## Computed band gap and effective electron mass of crystals that contain magnesium

We calculated band gap and effective electron mass for 9 crystals that contain magnesium. The runs used RPBE in GPAW. Results are in the table. The input structures had already been relaxed using PBE.

```
crystal          band gap (eV)  electron mass (mₑ)
MgCd2O3 (P3m1)             0.4               0.131
MgZn2O3 (P3m1)             1.3               0.219
MgSeO (R3)                 1.5               0.890
Mg4Te3S (P-4m2)            2.2               0.236
CaMgWMoO8 (I-4)            3.1               2.035
Mg2SiSnO6 (R3)             3.5               0.378
Mg4NbAlO8 (I-4)            3.7               4.920
Mg2SiGeO6 (R3)             4.5               0.407
Mg2ZrSiO6 (R3)             4.7               1.096
```

Crystals with a larger band gap mostly have a larger effective electron mass as well. An exception: Mg2SiGeO6 has a larger band gap than CaMgWMoO8 (4.5 eV, 3.1 eV), but a smaller effective electron mass (0.407 mₑ, 2.035 mₑ). Mg2ZrSiO6 has the largest band gap in the table, at 4.7 eV. MgCd2O3 has the smallest, at 0.4 eV. Grouped by whether they contain silicon: mean band gap is 4.2 eV for the 3 that do and 2.0 eV for those that do not.

Band gaps from RPBE are usually smaller than measured ones.